### Table of surface energy and mean nearest-neighbour distance for films with (11-20) faces

This table gives the surface energy and mean nearest-neighbour distance for 6 films with (11-20) faces. The values come from calculations with PET-OMAD-S, done in UPET.

```
crystal	crystal structure	film	surface energy (J/m²)	mean nearest-neighbour distance (Å)
S(11-20)	Pm-3m	8.9 Å	0.24	2.359
BaSi2(11-20)	P6/mmm	8.1 Å	0.47	2.726
BaCd2P2(11-20)	P-3m1	6.7 Å	0.65	2.693
Li3GaIn(11-20)	R3m	6.8 Å	0.67	2.706
Al(11-20)	hcp	4.3 Å	1.12	2.737
HfMoN2(11-20)	P-6m2	8.9 Å	1.66	2.104
```

The surface energy of HfMoN2(11-20) is 1.66 J/m², the highest in the table. The surface energy of S(11-20) is 0.24 J/m², the lowest. Knowing the surface energy of a crystal here says little about its mean nearest-neighbour distance.